**Elastic constant C12, shear modulus and transverse speed of sound across crystals that contain barium**

Computed with PET-OMat-S+D3(BJ) (UPET 0.3.1): elastic constant C12, shear modulus and transverse speed of sound for 8 crystals that contain barium.

```
crystal             C12 (GPa)  shear modulus (GPa)  transverse speed of sound (km/s)
BaCa2AsP (P4mm)          8.00                  8.1                               1.6
BaCl2 (P-62m)           29.75                 15.1                               2.0
BaTe (rock salt)         7.57                 17.0                               1.8
BaSe (rock salt)        12.19                 21.8                               2.1
BaS (rock salt)         14.58                 25.1                               2.4
BaTa2Nb2O11 (R-3m)      85.74                 36.6                               2.6
BaO (rock salt)         48.89                 38.7                               2.6
Ba6GeO8 (Fm-3m)         45.76                 40.3                               2.7
```

Where the transverse speed of sound is higher, the shear modulus is mostly higher as well. BaCl2 and BaTe go against this: BaCl2 has the higher transverse speed of sound (2.0 km/s vs 1.8 km/s), yet its shear modulus is lower (15.1 GPa vs 17.0 GPa). Averaged over the 3 crystals that contain oxygen, the shear modulus is 38.5 GPa, against 17.4 GPa for the rest.